We ran LDA calculations in SIESTA for 8 point defects in crystals that contain indium, and the table shows the resulting defect formation energy and maximum gap near the Fermi level.

| crystal | crystal structure | defect | defect formation energy (eV) | max. gap near the Fermi level (eV) |
|---|---|---|---|---|
| Ga3In2As2P3 | Cm | In-on-Ga antisite (next to 1 As and 3 P), cell of 30 atoms | 0.34 | 0.8 |
| InP | zinc blende | Cu interstitial, cell of 33 atoms | 1.94 | 0.6 |
| In4Se3S | P3m1 | Se vacancy (site 1 of 3), cell of 31 atoms | 2.24 | 0.4 |
| In2AsP | P-4m2 | P vacancy, cell of 31 atoms | 2.47 | 0.4 |
| AlGa2InS6 | R3 | S vacancy (site 2 of 2), cell of 29 atoms | 2.54 | 1.0 |
| In2SeS | – | S vacancy, sheet, cell of 35 atoms | 2.62 | 1.0 |
| NaInW2O8 | P2 | O vacancy (site 4 of 4), cell of 23 atoms | 5.73 | 1.8 |
| GaInO3 | R3c | Ga vacancy, cell of 39 atoms | 9.95 | 1.9 |

The mean maximum gap near the Fermi level is 0.6 eV for the 3 crystals that contain phosphorus and 1.2 eV for all the others. Crystals with a higher defect formation energy tend to have a larger maximum gap near the Fermi level as well, though not in every case. One exception is the P vacancy in In2AsP. Its defect formation energy is higher than that of the In-on-Ga antisite in Ga3In2As2P3 (2.47 eV against 0.34 eV), yet its maximum gap near the Fermi level is smaller (0.4 eV against 0.8 eV).

These are neutral defects, and the energies assume atoms are exchanged with the pure elements.